Crystals that contain antimony: band gaps

This table gives calculated values of the band gaps for 8 crystals that contain antimony. The calculations were carried out with r2SCAN+D4 in VASP. Structural relaxation was done separately, with PBEsol, before the properties were calculated. Unlike the other columns, the mean atomic mass is not calculated but is fixed by the chemical formula. Not all of these crystals are necessarily obtainable in practice, since calculations like these cannot show that, and some exist only on paper.

```
crystal,structure,mean atomic mass (u),band gap (eV)
In3SbO6,R3,56,1.64
NaSbSeO,R3m,60,1.56
Ga2InSbN2,Imm2,67,0.00
GaAlSb2,P3m1,85,0.52
Al2GaInSb4,Pmm2,91,0.79
SrCu2Sb2,P4/nmm,92,0.00
Rb3Sb,P6_3/mmc,95,0.47
Ga4BiSb3,Cc,107,0.00
```

Crystals with a larger band gap tend to have a lower mean atomic mass, although the relation is not strict. Not every pair follows this rule. With 0.79 eV against 0.00 eV, Al2GaInSb4 has a larger band gap than Ga2InSbN2, but its mean atomic mass is higher: 91 u compared with 67 u. Grouping the table shows a difference in band gap: a mean of 0.33 eV for the 4 crystals that contain gallium, and 0.92 eV for the rest.